The calculations cover 11 crystals of space group C2. They were run with PBE in VASP. The table collects the resulting volume per atom and density. The mean atomic mass is not a calculated result. It follows directly from the formula.

```
crystal	volume per atom (Å³)	mean atomic mass (u)	density (g/cm³)
Si5P2	19.13	29	2.5
SiGe	21.48	50	3.9
Si2Sn	22.55	58	4.3
SeS	29.05	56	3.2
TaSn	23.41	150	10.6
Li	20.08	7	0.6
Mg2Ti2O3	10.92	27	4.2
Mo6H	14.01	82	9.8
NaOs2	16.62	134	13.4
MoSi7	15.52	37	3.9
Au4Rh5Ru7	14.87	126	14.0
```

- Au4Rh5Ru7 has the highest density here, 14.0 g/cm³. Li has the lowest, 0.6 g/cm³.
- A higher mean atomic mass usually means a higher density in this table. The link is a tendency, not an exact one.
- One exception is SeS against Mg2Ti2O3. SeS has the higher mean atomic mass (56 u against 27 u). Yet its density is lower: 3.2 g/cm³ against 4.2 g/cm³.
- Why is SeS less dense than Mg2Ti2O3? Not because its atoms are lighter, since they are not. The cause is space: 29.05 Å³ per atom in SeS, 10.92 Å³ in Mg2Ti2O3. Density divides mean atomic mass by volume per atom. The larger volume wins.
- Split the table into two groups. The 4 crystals that contain silicon average 3.6 g/cm³ in density. The rest average 8.0 g/cm³.

With PBE, calculated volumes usually exceed measured ones a little. The densities are then a little too low.